# Distance to the site's neighbours, substitution energy and change in volume per atom, computed for point defects in crystals that contain sulfur

Calculations with MACE-MPA-0 in MACE gave the distance to the site's neighbours, substitution energy and change in volume per atom of 11 point defects in crystals that contain sulfur shown in the table.

| crystal | crystal structure | defect | mean distance to neighbours (Å) | substitution energy (eV) | change in volume (%) |
|---|---|---|---|---|---|
| CdZnS2 | P-4m2 | Bi-doped, −1.5% biaxial strain in the (001) plane, cell of 32 atoms | 2.7336 | 1.9 | 1.33 |
| Sn2Pb2SeS3 | R3m | As-doped, cell of 32 atoms | 2.9344 | 0.9 | 0.25 |
| Zn5HgSeS5 | P3m1 | P-doped, cell of 48 atoms | 2.3128 | 1.6 | 0.42 |
| Zn7CdS8 | P3m1 | Ag-doped, cell of 64 atoms | 2.4985 | 1.4 | −0.10 |
| MgZn5Se3S3 | P3m1 | In-doped, cell of 36 atoms | 2.5854 | 0.8 | 1.20 |
| Mg3ZnS4 | Pm-3m | Ag-doped, cell of 32 atoms | 2.7315 | 1.1 | 1.82 |
| SiGeS4 | I-4 | B-doped, cell of 30 atoms | 1.9414 | 0.6 | −2.88 |
| Pb4SeS3 | R-3m | Br-doped, cell of 32 atoms | 3.1839 | −0.2 | 1.60 |
| NiS2 | Pa-3 | P-doped, cell of 24 atoms | 2.2772 | −0.4 | −0.08 |
| CdHgS2 | R3m | Cu-doped, cell of 28 atoms | 2.3293 | 0.0 | −2.73 |
| ZnS | zinc blende | Ta-doped, cell of 54 atoms | 2.3295 | 2.1 | 0.05 |

Of all entries, Br-doped Pb4SeS3 has the largest distance to the site's neighbours, at 3.1839 Å, and B-doped SiGeS4 the smallest, at 1.9414 Å. Crystals with a larger distance to the site's neighbours tend to have a larger change in volume per atom. The tendency does not hold for Ag-doped Zn7CdS8 compared with P-doped Zn5HgSeS5. Although Ag-doped Zn7CdS8 has the larger distance to the site's neighbours (2.4985 Å, against 2.3128 Å for P-doped Zn5HgSeS5), its change in volume per atom of −0.10 % is smaller than the 0.42 % of P-doped Zn5HgSeS5.